## Formation energy, bulk modulus, density and elastic constant C44 across crystals of space group R3m that contain oxygen

Here are 10 crystals of space group R3m that contain oxygen with their formation energy, bulk modulus, density and elastic constant C44. The values come from MACE-MPA-0 calculations run in MACE 0.3.16.

```
crystal    formation energy (eV/atom)  bulk modulus (GPa)  density (g/cm³)  C44 (GPa)
ZrHfSn2O6                      −2.641              115.81             6.59         36
TiBiO3                         −2.170              107.49             7.72         45
Ca2Zn3O5                       −2.032               93.55             4.04          8
Mg3Cd4O7                       −1.781               90.82             5.05         16
LaYCO                          −1.686              130.03             6.19         70
SrCaPt3O8                      −1.514              112.31             7.61         26
Ga2Cd3O6                       −1.433              122.21             6.27         18
MgCd4O5                        −1.430               91.71             5.73         16
Zn6CuO7                        −1.413              126.79             5.45         28
ZrHf4C4O                       −1.379              255.88            11.52        148
```

Going up in bulk modulus, the elastic constant C44 mostly goes up as well: a higher bulk modulus tends to come with a higher elastic constant C44. One exception is Ga2Cd3O6 compared with TiBiO3: the bulk modulus of Ga2Cd3O6 is higher (122.21 GPa against 107.49 GPa), but its elastic constant C44 is lower, at 18 GPa against 45 GPa. At the top end for bulk modulus is ZrHf4C4O with 255.88 GPa. At the bottom is Mg3Cd4O7 with 90.82 GPa.